# Films with (11-20) faces: mean nearest-neighbour distance, surface energy and electron affinity

I ran LDA calculations in VASP on 11 films with (11-20) faces to get their mean nearest-neighbour distance, surface energy and electron affinity. The table gives the results.

| crystal | crystal structure | film | mean nearest-neighbour distance (Å) | surface energy (J/m²) | electron affinity (eV) |
|---|---|---|---|---|---|
| MgSnO3(11-20) | R-3 | 10.5 Å | 1.998 | 1.85 | 5.691 |
| BaCa2Sb2(11-20) | P-3m1 | 7.6 Å | 3.123 | 0.71 | 3.188 |
| GaP(11-20) | wurtzite | 7.6 Å | 2.299 | 0.89 | 4.091 |
| InBAs2(11-20) | R3m | 7.5 Å | 2.176 | 0.29 | 4.574 |
| CdHgTeSe(11-20) | P3m1 | 4.4 Å | 2.588 | 0.25 | 3.930 |
| Zn4SeS3(11-20) | P3m1 | 7.6 Å | 2.260 | 0.54 | 3.703 |
| LiGaO2(11-20) | R-3m | 4.3 Å | 1.878 | 1.96 | 3.764 |
| ZnTe(11-20) | wurtzite | 8.5 Å | 2.554 | 0.38 | 3.385 |
| GaAgO2(11-20) | P3m1 | 6.2 Å | 1.915 | 0.36 | 5.503 |
| ScAlO3(11-20) | R-3 | 5.0 Å | 1.858 | 1.74 | 2.919 |
| ScAlN2(11-20) | P-6m2 | 7.0 Å | 1.945 | 1.64 | 2.570 |

MgSnO3(11-20) has the largest electron affinity in the table, 5.691 eV, and ScAlN2(11-20) the smallest, 2.570 eV. There is no clear tendency linking the surface energy to the electron affinity among these crystals. Zn4SeS3(11-20) and LiGaO2(11-20) have nearly the same electron affinity (3.703 eV and 3.764 eV), but clearly different values of surface energy: 0.54 J/m² and 1.96 J/m².